Minimum direct gap, effective electron mass and effective hole mass across a set of crystals of three elements

We calculated the minimum direct gap, effective electron mass and effective hole mass of 8 crystals of three elements with PBEsol, running the calculations in FLEUR. The table gathers the results. The geometry of each crystal comes from an earlier relaxation with r2SCAN, a separate method. Unlike the other values, the mean atomic mass is simply worked out from the formula of each crystal.

```
crystal,minimum direct gap (eV),electron mass (mₑ),hole mass (mₑ),mean atomic mass (u)
TlAgTe (P4/nmm),0.84,0.15,0.43,146.6
CsMgBi (P4/nmm),0.52,0.07,0.41,122.1
Sc4InN5 (Immm),0.76,0.30,0.46,36.5
Sr4Sb2O (I4/mmm),1.06,0.21,0.26,87.1
ScAlO3 (C2/c),4.00,2.64,0.92,24.0
TiPdGe (half-Heusler),1.48,1.14,0.83,75.6
LiGaC (half-Heusler),1.83,0.30,0.27,29.6
HfPdGe (half-Heusler),1.48,0.63,0.44,119.2
```

- Of all the crystals listed, ScAlO3 has the largest effective hole mass and Sr4Sb2O the smallest effective hole mass, with 0.92 mₑ and 0.26 mₑ.
- In this table, effective hole mass and effective electron mass tend to move in the same direction, with a larger effective hole mass in most cases pairing with a larger effective electron mass.
- TlAgTe and LiGaC run against this tendency. TlAgTe has the larger effective hole mass of the two (0.43 mₑ and 0.27 mₑ), while its effective electron mass is smaller (0.15 mₑ and 0.30 mₑ).